## Oxygen-doped crystals and their density of states near the Fermi level, substitution energy, distance to the site's neighbours and change in volume per atom

I ran 11 oxygen-doped crystals through VASP at the PBEsol level. The table gives their density of states near the Fermi level, substitution energy, distance to the site's neighbours and change in volume per atom.

```
crystal,crystal structure,defect,DOS within 0.4 eV of the Fermi level (states/eV per atom),substitution energy (eV),mean distance to neighbours (Å),change in volume (%)
Cr2N,P-31m,"O-doped, cell of 27 atoms",1.072,-0.2,1.918,0.160
TaWN2,P-6m2,"O-doped, cell of 36 atoms",0.386,-0.1,2.279,0.768
HfTi2N3,I4/mmm,"O-doped, cell of 30 atoms",0.384,-1.4,2.249,0.115
Zr2NbN3,P-3m1,"O-doped, cell of 24 atoms",0.365,-1.4,2.328,0.067
ZrHf3N4,P4/mmm,"O-doped, cell of 32 atoms",0.325,-1.2,2.311,0.026
MoB2,R-3m,"O-doped, cell of 24 atoms",0.322,1.1,2.120,1.051
Zr6CN5,P2/m,"O-doped, cell of 24 atoms",0.306,-1.6,2.339,0.007
HfN,rock salt,"O-doped, cell of 32 atoms",0.288,-0.9,2.333,0.149
Zr2HfCN2,P3m1,"O-doped, cell of 24 atoms",0.287,-1.4,2.350,0.109
ZrHf3C2N2,I4/mmm,"O-doped, cell of 32 atoms",0.222,-1.5,2.346,0.057
HfB2,P6/mmm,"O-doped, cell of 24 atoms",0.166,1.8,2.008,1.825
```

There is a rough trend. A higher substitution energy mostly comes with a larger change in volume per atom. It doesn't hold for every pair. O-doped ZrHf3N4 has a substitution energy of -1.2 eV and O-doped HfTi2N3 one of -1.4 eV. Still, the change in volume per atom of O-doped ZrHf3N4 (0.026 %) is smaller than that of O-doped HfTi2N3 (0.115 %).

The largest change in volume per atom in the table belongs to O-doped HfB2 (1.825 %). The smallest belongs to O-doped Zr6CN5 (0.007 %). Group the crystals by whether they contain zirconium. The 5 that do have a mean change in volume per atom of 0.053 %. The others come to 0.678 %.

All defects here are neutral, and the energies refer to exchange of atoms with the pure elements.